The table below lists the mean nearest-neighbour distance, surface energy, density of states near the Fermi level and work function of 10 films with (110) faces that contain tungsten, all of which I calculated with PBE in CP2K 2026.2.

| crystal | crystal structure | film | mean nearest-neighbour distance (Å) | surface energy (J/m²) | DOS within 0.2 eV of the Fermi level (states/eV per atom) | work function (eV) |
|---|---|---|---|---|---|---|
| WO2(110) | P4_2/mnm | 3.5 Å | 1.96 | 1.41 | 0.596 | 5.659 |
| WGe2(110) | I4/mmm | 7.0 Å | 2.60 | 1.59 | 0.602 | 4.359 |
| WSiGe(110) | I4mm | 9.2 Å | 2.56 | 1.92 | 0.609 | 4.415 |
| W6C5(110) | C2/m | 8.7 Å | 2.03 | 2.19 | 0.376 | 4.406 |
| TiV2W(110) | Heusler | 8.7 Å | 2.57 | 2.34 | 1.666 | 4.590 |
| TiRu2W(110) | P4/mmm | 8.4 Å | 2.61 | 2.40 | 0.918 | 4.605 |
| TiRh2W(110) | P4/mmm | 9.8 Å | 2.63 | 2.56 | 1.111 | 4.244 |
| WMoN(110) | I4_1md | 4.5 Å | 1.97 | 2.76 | 0.992 | 4.227 |
| NiW2(110) | I4/mmm | 9.0 Å | 2.59 | 2.77 | 1.756 | 4.931 |
| W(110) | bcc | 8.9 Å | 2.69 | 3.34 | 0.730 | 4.805 |

No crystal here exceeds the density of states near the Fermi level of NiW2(110), which is 1.756 states/eV per atom, and none falls below that of W6C5(110), which is 0.376 states/eV per atom. Where one crystal has a higher density of states near the Fermi level than another, its surface energy is usually higher too. The tendency does not hold for TiV2W(110) and W(110): with 1.666 states/eV per atom the density of states near the Fermi level of TiV2W(110) is higher than the 0.730 states/eV per atom of W(110), while the surface energy of TiV2W(110), 2.34 J/m², is lower than that of W(110), 3.34 J/m². Among the crystals that contain titanium, 3 in all, the density of states near the Fermi level averages 1.232 states/eV per atom. The remaining crystals average 0.809 states/eV per atom.